## Computed Young's modulus, transverse speed of sound and volume per atom of crystals that contain phosphorus

Collected below are the Young's modulus, transverse speed of sound and volume per atom of 14 crystals that contain phosphorus, obtained from PET-MAD-S 1.6 calculations carried out with UPET. As for the mean atomic mass, it follows from the formula alone and is not a product of the calculations.

| crystal | structure | Young's modulus (GPa) | transverse speed of sound (km/s) | volume per atom (Å³) | mean atomic mass (u) |
|---|---|---|---|---|---|
| Ga2In2BiSbP2 | P3m1 | 54.4 | 1.9 | 28.04 | 95 |
| SrCa3Zn2P4 | Amm2 | 44.0 | 2.4 | 26.79 | 46 |
| Ba4Cu4SbAsP2 | Imm2 | 81.4 | 2.4 | 25.27 | 89 |
| Al3In2As3P2 | Imm2 | 90.6 | 2.9 | 23.96 | 60 |
| Al5In2SbAsP5 | Cm | 94.7 | 3.2 | 23.38 | 51 |
| Ga5SbAs2P2 | Imm2 | 103.3 | 2.9 | 22.85 | 68 |
| AlGa3TlP5 | R3m | 105.8 | 3.0 | 21.66 | 60 |
| Al3AsP2 | C222_1 | 112.3 | 4.0 | 21.29 | 36 |
| Ca6Ag6SbAsP4 | P-6 | 96.8 | 2.7 | 21.00 | 67 |
| GaP | Pa-3 | 143.3 | 3.7 | 18.76 | 50 |
| Hf2AsP | P6_3/mmc | 204.3 | 2.8 | 18.65 | 116 |
| Nb4P4SeS3 | C2 | 171.9 | 3.5 | 16.57 | 56 |
| TiP | rock salt | 187.6 | 4.2 | 15.53 | 39 |
| Al3GaPN3 | P1 | 222.9 | 4.9 | 12.64 | 28 |

Broadly speaking, Young's modulus and volume per atom move in opposite directions: the crystals whose Young's modulus is higher mostly show a smaller volume per atom. A comparison of AlGa3TlP5 with Ca6Ag6SbAsP4 runs the other way. With 105.8 GPa against 96.8 GPa, the Young's modulus of AlGa3TlP5 is higher, while its volume per atom, 21.66 Å³ against 21.00 Å³, is larger.